In this example we computed the density of states near the Fermi level, change in volume per atom and distance to the site's neighbours of 15 point defects in crystals that contain titanium. Every calculation used PBEsol and was run in VASP.

| crystal | crystal structure | defect | DOS within 0.4 eV of the Fermi level (states/eV per atom) | change in volume (%) | mean distance to neighbours (Å) |
|---|---|---|---|---|---|
| HfTiC2 | P4/mmm | 12.5% Mn | 0.18 | -0.670 | 2.21 |
| TiFe2 | P6_3/mmc | 25% Mn | 1.23 | -0.475 | 2.74 |
| TiTaAl4 | Amm2 | Zn-doped, cell of 36 atoms | 0.43 | -0.287 | 2.78 |
| Ti4Sb3 | I-43d | Cd-doped, cell of 28 atoms | 0.87 | -0.246 | 2.86 |
| TiNbSi2 | Immm | 10% As, +0.5% biaxial strain in the (001) plane | 0.51 | -0.076 | 2.86 |
| ZrTiCN | R3m | Sn-doped, cell of 28 atoms | 0.31 | 0.336 | 2.27 |
| ZrTiN2 | P3m1 | 5.56% C | 0.35 | 0.374 | 2.12 |
| ZrTiPd2Si4 | Pm | 6.25% Ge | 0.45 | 0.685 | 2.68 |
| Ti2HgSn | Pmmm | 12.5% Bi | 0.83 | 0.910 | 3.00 |
| TiAg | P4/nmm | 6.25% Hf | 0.56 | 0.939 | 2.89 |
| Ti5CN4 | R-3m | 6.67% Zr | 0.37 | 1.967 | 2.18 |
| Ti2O3 | R-3c | 6.25% Sn | 0.49 | 2.419 | 2.29 |
| Ti2AlCu | P4/mmm | 25% Pb | 1.01 | 3.424 | 2.91 |
| TiN | rock salt | As-doped, cell of 32 atoms | 0.42 | 4.989 | 2.33 |
| TiO | P-62m | 16.7% Pb | 0.37 | 16.312 | 2.49 |

Looking down the density of states near the Fermi level column, we found the largest value for TiFe2 with 25% Mn (1.23 states/eV per atom) and the smallest for HfTiC2 with 12.5% Mn (0.18 states/eV per atom). When we sorted the crystals by density of states near the Fermi level, the distance to the site's neighbours mostly rose along with it: where the density of states near the Fermi level was higher, the distance to the site's neighbours was usually larger too. The trend breaks for TiFe2 with 25% Mn and TiAg with 6.25% Hf. Although the density of states near the Fermi level of TiFe2 with 25% Mn is higher (1.23 states/eV per atom, compared with 0.56 states/eV per atom for TiAg with 6.25% Hf), the distance to the site's neighbours of TiFe2 with 25% Mn is smaller (2.74 Å, compared with 2.89 Å). The tendency did not hold for ZrTiN2 with 5.56% C and HfTiC2 with 12.5% Mn either. Although ZrTiN2 with 5.56% C had a higher density of states near the Fermi level (0.35 states/eV per atom, compared with 0.18 states/eV per atom for HfTiC2 with 12.5% Mn), its distance to the site's neighbours (2.12 Å) was smaller than that of HfTiC2 with 12.5% Mn (2.21 Å). We split the table into two groups. The 3 crystals that contain carbon had a mean density of states near the Fermi level of 0.29 states/eV per atom, and the rest had a mean of 0.63 states/eV per atom.